### Calculated change in volume per atom, distance to the site's neighbours and maximum gap near the Fermi level of point defects in crystals that contain indium

Below, 12 point defects in crystals that contain indium are compared by their change in volume per atom, distance to the site's neighbours and maximum gap near the Fermi level. Every entry is a calculated result, obtained with r2SCAN in VASP.

| crystal | crystal structure | defect | change in volume (%) | mean distance to neighbours (Å) | max. gap near the Fermi level (eV) |
|---|---|---|---|---|---|
| AlIn2As3 | I-4m2 | 16.7% Te | 6.56 | 2.853 | 0.432 |
| MgZnIn4O8 | F-43m | 12.5% F | 4.11 | 2.336 | 1.665 |
| Ga3In4AsP6 | Cm | Sn-doped, cell of 28 atoms | 2.56 | 2.677 | 0.708 |
| Mg2InCuS4 | I-42m | Ag-doped, cell of 32 atoms | 2.00 | 2.529 | 1.582 |
| InAlSb2 | P-4m2 | Te-doped, cell of 32 atoms | 1.21 | 2.864 | 0.783 |
| InAlN2 | P3m1 | Mg-doped, cell of 36 atoms | 0.98 | 2.121 | 1.501 |
| Ga5InN6 | R3 | 10% Zn | 0.30 | 2.011 | 1.593 |
| YScInN3 | C2/m | 16.7% Ge | 0.18 | 2.377 | 1.211 |
| AlInAs2 | R3m | Ge-doped, cell of 32 atoms | 0.04 | 2.502 | 0.931 |
| Al4InSb5 | R3m | Sn-doped, cell of 30 atoms | -0.07 | 2.683 | 1.029 |
| GaIn3P4 | P-43m | Zn-doped, cell of 32 atoms | -0.18 | 2.394 | 1.273 |
| Y2Sc5InN8 | C222 | Mg-doped, cell of 32 atoms | -0.22 | 2.346 | 1.048 |

- Where the maximum gap near the Fermi level is larger, the distance to the site's neighbours is mostly smaller.
- The tendency does not hold for Ag-doped Mg2InCuS4 and Mg-doped Y2Sc5InN8: Ag-doped Mg2InCuS4 has the larger maximum gap near the Fermi level, 1.582 eV against 1.048 eV, but a larger distance to the site's neighbours, 2.529 Å against 2.346 Å.
- Ag-doped Mg2InCuS4 and Ga5InN6 with 10% Zn have nearly the same maximum gap near the Fermi level, at 1.582 eV and 1.593 eV. Their distances to the site's neighbours, however, differ clearly: 2.529 Å and 2.011 Å.